Crystals that contain barium: density of states near the Fermi level, Young's modulus and transverse speed of sound

Here are 11 crystals that contain barium, each with its density of states near the Fermi level, Young's modulus and transverse speed of sound. None of these numbers is measured. They come from PBE calculations that I ran in the unnamed plane-wave code.

```
crystal                    DOS within 0.2 eV of the Fermi level (states/eV per atom)  Young's modulus (GPa)  transverse speed of sound (km/s)
BaMg4Si3 (P4/mmm)                                                               0.16                     99                               3.8
Ba2ZrNbO6 (P4/mmm)                                                              0.23                    225                               3.8
Ba2TiRuO6 (P4/mmm)                                                              0.38                    233                               3.7
Ba2ZrNbO6 (Fm-3m)                                                               0.22                    219                               3.7
BaNbO3 (cubic perovskite)                                                       0.26                    227                               3.7
BaSc4Si3 (P4/mmm)                                                               0.75                     93                               3.3
BaCa4Si3 (P4/mmm)                                                               0.63                     60                               3.0
BaHfTi2O6 (P4/mmm)                                                              0.48                    160                               2.9
Ba2NaRuO6 (Fm-3m)                                                               0.50                    106                               2.7
BaAl4Si3 (P4/mmm)                                                               0.39                     41                               2.2
BaCa5 (C2/m)                                                                    1.29                     19                               1.9
```

- The highest density of states near the Fermi level in the table belongs to BaCa5, at 1.29 states/eV per atom, and the lowest to BaMg4Si3, at 0.16 states/eV per atom.
- Crystals with a higher density of states near the Fermi level mostly turn out to have a lower transverse speed of sound.
- The tendency does not hold for BaSc4Si3 compared with BaAl4Si3. Although the density of states near the Fermi level of BaSc4Si3 is higher (0.75 states/eV per atom against 0.39 states/eV per atom), its transverse speed of sound, 3.3 km/s, is higher than the 2.2 km/s of BaAl4Si3.
- The 3 crystals that contain niobium have a mean density of states near the Fermi level of 0.24 states/eV per atom, the others one of 0.57 states/eV per atom.